Calculated values of density, volume per atom and band gap across crystals of space group I-4m2 that contain arsenic

Using Quantum ESPRESSO at the PBEsol level, we calculated the density, volume per atom and band gap of 7 crystals of space group I-4m2 that contain arsenic. The results are tabulated below. The mean atomic mass is derived from the formula alone and is included for reference.

| crystal | density (g/cm³) | volume per atom (Å³) | band gap (eV) | mean atomic mass (u) |
|---|---|---|---|---|
| In7SbAs6 | 5.61 | 29.064 | 0.00 | 98.2 |
| Al2BAs3 | 4.08 | 19.626 | 0.69 | 48.3 |
| Ga2InAs2P | 5.12 | 23.509 | 0.35 | 72.5 |
| Ga2BSb2As | 6.87 | 18.893 | 0.00 | 78.1 |
| B8Sb4AsP3 | 5.22 | 14.751 | 0.58 | 46.3 |
| Ga7SbAs6 | 5.35 | 23.486 | 0.16 | 75.7 |
| Al7SbAs6 | 3.80 | 23.721 | 1.03 | 54.3 |

As a rule, though not in every case, the density is lower where the band gap is larger. For B8Sb4AsP3 and Ga2InAs2P the pattern is reversed: B8Sb4AsP3 has the larger band gap (0.58 eV vs 0.35 eV) but the higher density (5.22 g/cm³ vs 5.12 g/cm³).